Listed here are 8 crystals that contain barium with their mean nearest-neighbour distance and minimum direct gap, calculated with PBE+D3 in SIESTA 5.4.2. Unlike the other columns, the mean atomic mass comes from the formula, not from the calculations.

| crystal | structure | mean atomic mass (u) | mean nearest-neighbour distance (Å) | minimum direct gap (eV) |
|---|---|---|---|---|
| Ba3CdF8 | Pm-3m | 56.37 | 2.517 | 4.8 |
| BaSnF4 | P4/nmm | 55.34 | 2.368 | 3.6 |
| Cs2BaSnBr5Cl | Amm2 | 95.68 | 3.084 | 1.9 |
| BaSnS2 | P2_1/c | 80.04 | 2.755 | 1.7 |
| BaIF | P4/nmm | 94.41 | 2.974 | 4.2 |
| Ba2H3Se6N | P-62m | 63.79 | 1.942 | 0.7 |
| Ba3Se2S | P-6m2 | 100.33 | 3.248 | 2.5 |
| BaClF | P4/nmm | 63.93 | 2.829 | 5.9 |

We find no clear link between the mean atomic mass and the minimum direct gap here.